For 10 crystals that contain hafnium, the table gives the density and volume per atom as calculated with PBE in SIESTA 5.4.2. Unlike the other values, the mean atomic mass follows directly from the formula.

| crystal | mean atomic mass (u) | density (g/cm³) | volume per atom (Å³) |
|---|---|---|---|
| HfMo2CN2 (P3m1) | 68.4 | 10.39 | 10.94 |
| HfGa2 (P6/mmm) | 106.0 | 9.98 | 17.64 |
| HfO2 (Pbcn) | 70.2 | 9.34 | 12.47 |
| YZrHf2 (Pmm2) | 134.3 | 9.07 | 24.58 |
| Hf3SnO8 (C2/m) | 65.2 | 8.42 | 12.85 |
| HfBrCl (P4/nmm) | 97.9 | 7.35 | 22.12 |
| HfSe2 (I4_1/amd) | 112.1 | 6.95 | 26.79 |
| HfTi3AlN3 (P-3m1) | 48.9 | 6.74 | 12.05 |
| Hf2ZnGeP4 (I-4) | 77.4 | 5.40 | 23.80 |
| HfTi2GeO8 (C222) | 39.6 | 5.35 | 12.27 |

At the top of the range for volume per atom stands HfSe2 with 26.79 Å³. At the bottom stands HfMo2CN2 with 10.94 Å³. As a rule, where the mean atomic mass is higher, the volume per atom is larger too.

One departure is seen for HfMo2CN2, whose mean atomic mass of 68.4 u is higher than the 39.6 u of HfTi2GeO8, while its volume per atom of 10.94 Å³ is smaller than the 12.27 Å³ of HfTi2GeO8. A mean volume per atom of 12.53 Å³ holds for the 3 crystals that contain oxygen, against 19.70 Å³ for the remaining ones.

Keep in mind that the calculations do not tell us which of these crystals can be made. Some of them exist only on paper.